**Comparing lattice parameter c, density of states near the Fermi level and mean nearest-neighbour distance across crystals of the CdI2 type**

The table gives calculated lattice parameter c, density of states near the Fermi level and mean nearest-neighbour distance for 6 crystals of the CdI2 type. The calculations were done in SIESTA at the AM05 level. The mean atomic mass column is simply worked out from each formula.

```
crystal	c (Å)	DOS within 0.2 eV of the Fermi level (states/eV per atom)	mean nearest-neighbour distance (Å)	mean atomic mass (u)
V2C	4.48	0.50	2.01	38.0
Ta2C	4.92	0.24	2.17	124.6
Nb2C	4.95	0.48	2.18	65.9
NbMo2	6.22	0.89	2.67	94.9
PtTe2	5.22	0.44	2.72	150.1
WMo2	2.72	0.55	2.72	125.2
```

Knowing the mean nearest-neighbour distance of a crystal in this table does not tell us much about its lattice parameter c.